Crystals of space group Cm that contain tellurium: formation energies

Below are the formation energies of 9 crystals of space group Cm that contain tellurium. They were calculated with Quantum ESPRESSO, using PBE+D3(BJ). The column for mean atomic mass was derived from the chemical formula, not calculated.

| crystal | formation energy (eV/atom) | mean atomic mass (u) |
|---|---|---|
| GeSnBiSb3Te8 | -0.1573 | 127.60 |
| BiSb3Te4Se2 | -0.2156 | 124.26 |
| Sb2Te2Se | -0.1134 | 115.54 |
| Bi2Sb2Te3S3 | -0.2394 | 114.05 |
| InSb3Te3Se3 | -0.2157 | 109.98 |
| Bi2Sb2TeSe3S2 | -0.2945 | 109.01 |
| AlInTe3 | -0.2661 | 104.92 |
| In4Te2SeS | -0.3758 | 103.19 |
| In4Te3S3 | -0.4123 | 93.83 |

Crystals with a higher mean atomic mass mostly had a higher formation energy as well. One exception was GeSnBiSb3Te8: its mean atomic mass was higher than that of Sb2Te2Se (127.60 u against 115.54 u), yet its formation energy was lower (-0.1573 eV/atom against -0.1134 eV/atom).